Here are 13 sheets that contain antimony with their mean nearest-neighbour distance and energy above the bulk, all calculated with PET-OMat-S+D3(BJ) in UPET.

| crystal | form | mean nearest-neighbour distance (Å) | energy above the bulk (J/m²) |
|---|---|---|---|
| Ga2AgSbS5 | 2 layers | 2.393 | 0.30 |
| SbSe2 | 2 layers | 2.540 | 0.52 |
| In2Sb2Te3S3 | single layer | 2.717 | 0.34 |
| Sb4Se3S3 | single layer | 2.738 | 0.34 |
| BiSbS2I2 | single layer | 2.754 | 0.43 |
| Bi2Sb2TeSe4S | 2 layers | 2.830 | 0.37 |
| Bi2Sb2Te2Se3S | single layer | 2.851 | 0.36 |
| InSb3Te3Se3 | 2 layers | 2.856 | 0.41 |
| Sb4Te3Se2S | 3 layers | 2.881 | 0.43 |
| InBi2SbTe6 | single layer | 3.007 | 0.40 |
| BiSb5Te9 | single layer | 3.022 | 0.39 |
| YSbI6 | single layer | 3.024 | 0.20 |
| BiSbI6 | single layer | 3.044 | 0.20 |

The mean energy above the bulk is 0.28 J/m² among the crystals that contain iodine (there are 3) and 0.39 J/m² among the others. I see no clear relation between the energy above the bulk and the mean nearest-neighbour distance in this table.